## Density, volume per atom and formation energy in a set of crystals that contain antimony

This table covers density, volume per atom and formation energy for 10 crystals that contain antimony. The numbers come from calculations. They were run in Quantum ESPRESSO with rev-vdW-DF2. One column is not computed: the mean atomic mass. It is taken from the formula.

```
crystal,structure,density (g/cm³),mean atomic mass (u),volume per atom (Å³),formation energy (eV/atom)
Ge2Bi3SbTe8,Pm,7.069,136.77,32.1,-0.1646
GeBiSbTe4,Cm,6.755,130.54,32.1,-0.1484
InSb,P4/nmm,7.106,118.29,27.6,0.1192
Ge2Sb2Te5,P-3m1,6.286,114.09,30.1,-0.1134
Sb4PI,P4mm,5.926,107.49,30.1,0.1227
Ge2BiSbSe5,R3m,6.119,96.76,26.3,-0.2707
WSbS3,P3m1,5.958,80.36,22.4,-0.1066
Ge2BiSbS5,P3m1,5.130,70.70,22.9,-0.3813
Ge2BiSbS5,R3m,5.007,70.70,23.4,-0.3427
SbP5,Cm,3.623,46.10,21.1,0.0734
```

Among these crystals, InSb has the highest density. SbP5 has the lowest one. A higher mean atomic mass mostly goes with a higher density. The link is not strict. Ge2Bi3SbTe8 and InSb break this trend. Ge2Bi3SbTe8 has the higher mean atomic mass of the two, 136.77 u against 118.29 u. Yet its density is lower: 7.069 g/cm³ against 7.106 g/cm³. Averages help here. The 3 crystals that contain tellurium reach a mean density of 6.703 g/cm³. The rest give a mean of 5.553 g/cm³.